# Mean nearest-neighbour distance and surface energy of films with (11-20) faces, calculated values

Here are the mean nearest-neighbour distance and surface energy of 11 films with (11-20) faces. None of these values is taken from experiment: each comes from my own PET-OMat-S calculation in UPET.

\begin{tabular}{lrrrr}
\hline
crystal & crystal structure & film & mean nearest-neighbour distance (Å) & surface energy (J/m²) \\
\hline
GaAlN2(11-20) & P3m1 & 9.5 Å & 1.8761 & 1.95 \\
ZrTi2CN2(11-20) & P3m1 & 6.2 Å & 2.0154 & 2.61 \\
SrBiSbO6(11-20) & P312 & 5.4 Å & 2.0276 & 0.89 \\
TaMoN2(11-20) & P6\_3/mmc & 4.4 Å & 2.0906 & 2.38 \\
ScNbC2(11-20) & R-3m & 4.8 Å & 2.1832 & 2.97 \\
ZrBeSi(11-20) & P6\_3/mmc & 7.4 Å & 2.3724 & 2.16 \\
BaSi2(11-20) & P-3m1 & 4.0 Å & 2.7424 & 0.56 \\
MnCrTe2(11-20) & P-3m1 & 4.2 Å & 2.7447 & 0.24 \\
MgCdTe2(11-20) & P3m1 & 7.0 Å & 2.7816 & 0.24 \\
BaPt(11-20) & NiAs type & 5.0 Å & 2.9450 & 0.37 \\
MgPb(11-20) & R-3m & 7.1 Å & 3.0503 & 0.37 \\
\hline
\end{tabular}

- The mean nearest-neighbour distance ranges from 1.8761 Å for GaAlN2(11-20) up to 3.0503 Å for MgPb(11-20).
- In most cases, the crystal with the higher surface energy has the smaller mean nearest-neighbour distance.
- I note an exception in ScNbC2(11-20) and GaAlN2(11-20): ScNbC2(11-20) has the higher surface energy (2.97 J/m², against 1.95 J/m² for GaAlN2(11-20)), while its mean nearest-neighbour distance of 2.1832 Å is larger than the 1.8761 Å of GaAlN2(11-20).